### Point defects in crystals that contain copper: defect formation energy and gap between filled and empty levels

Here we collect 11 point defects in crystals that contain copper. For each, the defect formation energy and gap between filled and empty levels were calculated with PBE, using GPAW 26.7.0.

```
crystal      crystal structure                                               defect  defect formation energy (eV)  gap between filled and empty levels (eV)
TaCuO3                    Cmcm            O vacancy (2-fold site), cell of 29 atoms                           5.2                                       1.3
InCuSe2                   P3m1                     H interstitial, cell of 37 atoms                           0.6                                       0.0
CuAsH2O4                Pna2_1            O vacancy (site 1 of 4), cell of 31 atoms                           1.1                                       0.9
In2CuAgS4                  I-4           In vacancy (site 1 of 2), cell of 31 atoms                           3.2                                       0.0
CuBiSeO                 P4/nmm                         Se vacancy, cell of 31 atoms                           2.2                                       0.1
AlInCu2Se4                 I-4           Cu vacancy (site 2 of 2), cell of 31 atoms                           0.4                                       0.0
InCuO2                P6_3/mmc                          O vacancy, cell of 31 atoms                           3.6                                       0.6
Cu2ZnSnS4                  I-4                    Sn interstitial, cell of 33 atoms                           2.3                                       0.4
CuScO2                P6_3/mmc                          O vacancy, cell of 31 atoms                           5.2                                       1.6
In5CuSe4S4                Cmm2  S vacancy (next to 1 Cu and 2 In), cell of 27 atoms                           1.7                                       0.0
Cu6As2P3Br3                 R3    Br-on-As antisite (site 2 of 2), cell of 28 atoms                           0.6                                       0.0
```

There is a general tendency for the defect formation energy to be higher in crystals whose gap between filled and empty levels is larger. An exception appears with the O vacancy in CuAsH2O4 and the In vacancy in In2CuAgS4. The defect formation energy of the O vacancy in CuAsH2O4 is lower (1.1 eV, against 3.2 eV for the In vacancy in In2CuAgS4), even though the O vacancy in CuAsH2O4 has the larger gap between filled and empty levels (0.9 eV, against 0.0 eV). For the 5 crystals that contain oxygen, the mean gap between filled and empty levels comes to 0.9 eV. The remaining crystals average 0.1 eV.